Volume per atom and density of states near the Fermi level of crystals that contain ruthenium

Using VASP 6.6.1 and PBEsol, the volume per atom and density of states near the Fermi level were calculated for 13 crystals that contain ruthenium. The results are tabulated below. The mean atomic mass is not a calculated result but follows directly from the chemical formula.

```
crystal    structure  volume per atom (Å³)  DOS within 0.2 eV of the Fermi level (states/eV per atom)  mean atomic mass (u)
CaRu2Ge2      I4/mmm                 17.74                                                       0.48                  77.5
Al4CoRu         R-3m                 15.54                                                       0.50                  44.7
TaNbRu2      Heusler                 15.46                                                       1.56                 119.0
IrRuGe      P6_3/mmc                 13.95                                                       0.68                 122.0
Ru3Ge       P6_3/mmc                 13.58                                                       1.49                  94.0
CoRuSi4       P4/mmm                 13.57                                                       0.41                  45.4
PtRu7          P-6m2                 13.54                                                       0.84                 112.8
Co3Rh3Ru2       P3m1                 12.52                                                       1.24                  86.0
NiRu2         P4/nmm                 12.45                                                       1.23                  86.9
Ca2HfRuO6       I4/m                 11.99                                                       0.28                  45.6
SrRuO3          Imma                 11.94                                                       0.50                  47.3
Co6RhRu         Pmm2                 11.24                                                       1.13                  69.7
TaRuO4          Cmmm                 11.09                                                       0.66                  57.7
```

- Of all entries, TaNbRu2 shows the highest density of states near the Fermi level (1.56 states/eV per atom). At the other end stands Ca2HfRuO6, with 0.28 states/eV per atom.
- A higher mean atomic mass usually goes with a higher density of states near the Fermi level in this table.
- IrRuGe and Co3Rh3Ru2 run counter to this tendency. IrRuGe has the higher mean atomic mass of the two, 122.0 u against 86.0 u, but a lower density of states near the Fermi level, 0.68 states/eV per atom against 1.24 states/eV per atom.
- Of the crystals in the table, 3 contain oxygen. Their mean density of states near the Fermi level is 0.48 states/eV per atom, while that of the rest is 0.96 states/eV per atom.